This table brings together the minimum optical phonon frequency, longitudinal speed of sound and estimated Vickers hardness of 8 crystals of space group Imm2 that contain nitrogen. The numbers come from calculations with PET-OMat-S in UPET 0.3.1.

```
crystal     min. optical phonon at Γ (cm⁻¹)  longitudinal speed of sound (km/s)  estimated Vickers hardness (GPa)
AlIn4AsN4                                44                               5.002                               5.3
Ga5As4N                                  60                               4.853                               6.3
Al7As2P3N2                               70                               7.309                               7.8
AlGa2As2N                                71                               5.538                               7.5
GaInBN3                                  73                               6.826                              10.8
AlGa2AsN2                               118                               6.274                               9.9
Al2GaAsN2                               138                               7.039                              11.0
Si2Ge3SnN8                              174                               8.581                              24.1
```

Sorting the table by minimum optical phonon frequency shows that the estimated Vickers hardness mostly increases along with it, in the sense that a higher minimum optical phonon frequency tends to go with a higher estimated Vickers hardness. Not every crystal fits, though. AlGa2As2N has a minimum optical phonon frequency of 71 cm⁻¹ against 70 cm⁻¹ for Al7As2P3N2, but its estimated Vickers hardness, at 7.5 GPa, is lower than the 7.8 GPa of Al7As2P3N2. Among these crystals, Si2Ge3SnN8 has the highest minimum optical phonon frequency, at 174 cm⁻¹, while AlIn4AsN4 has the lowest minimum optical phonon frequency, at 44 cm⁻¹.